### Comparison of formation energy and Drude plasma energy across crystals that contain ruthenium

The values of formation energy and Drude plasma energy shown here for 9 crystals that contain ruthenium come from PBE calculations carried out in VASP 6.6.1.

\begin{tabular}{lrrr}
\hline
crystal & structure & formation energy (eV/atom) & Drude plasma energy (eV) \\
\hline
CoRu3 & Cu3Au type & 0.1472 & 8.201 \\
Ru3Os & Imm2 & -0.0089 & 8.077 \\
Al3RhRu2 & P-3m1 & -0.8183 & 5.601 \\
AgRu3 & Immm & 0.5677 & 4.809 \\
PtRu2 & C2/c & 0.0277 & 4.731 \\
LaRuSi3 & I4mm & -0.7123 & 4.121 \\
BaRu2 & P6/mmm & 0.4061 & 4.104 \\
Sc3CuRu2 & P-3m1 & -0.4851 & 3.558 \\
BaRu2As2 & I4/mmm & -0.6895 & 2.865 \\
\hline
\end{tabular}

There is no clear trend linking the formation energy to the Drude plasma energy in this set.